The minimum direct gaps in this table belong to 17 crystals that contain lead and result from calculations with PBEsol in FLEUR. A separate PBE relaxation fixed the crystal structures before this step. You do not need a calculation for the mean atomic mass, since the formula already gives it.

| crystal | structure | mean atomic mass (u) | minimum direct gap (eV) |
|---|---|---|---|
| SrPbF4 | R-3m | 62 | 4.91 |
| BaZr2PbO6 | P4/mmm | 62 | 3.33 |
| PbZrO3 | R3m | 69 | 3.01 |
| Pb2ClOF | Cmme | 97 | 2.66 |
| SrSn2PbO6 | Amm2 | 63 | 1.78 |
| TiAl2PbO6 | I-42m | 41 | 1.50 |
| BaSn2PbO6 | Amm2 | 68 | 1.34 |
| HfMoPbO6 | F-43m | 64 | 1.31 |
| In2Pb2O5 | Ima2 | 80 | 1.27 |
| NbGaPb2O6 | P4/mmm | 67 | 1.24 |
| ZnPbTe2 | P-4m2 | 132 | 1.19 |
| Ba4PbO5 | I4/mmm | 84 | 1.17 |
| PbSe | P6_3/mmc | 143 | 1.11 |
| Cs2GePbBr6 | P4/mmm | 103 | 1.00 |
| Cs2SnPbI6 | P4/m | 135 | 0.99 |
| SiPbC2 | P-4m2 | 65 | 0.94 |
| CdPb4Te2Se3 | Cm | 143 | 0.63 |

The mean atomic mass and the minimum direct gap mostly move in opposite directions: where the mean atomic mass is higher, the minimum direct gap is usually smaller. Pb2ClOF and SiPbC2 go against the tendency. The mean atomic mass of Pb2ClOF is higher (97 u, compared with 65 u), and still its minimum direct gap is larger: 2.66 eV compared with 0.94 eV.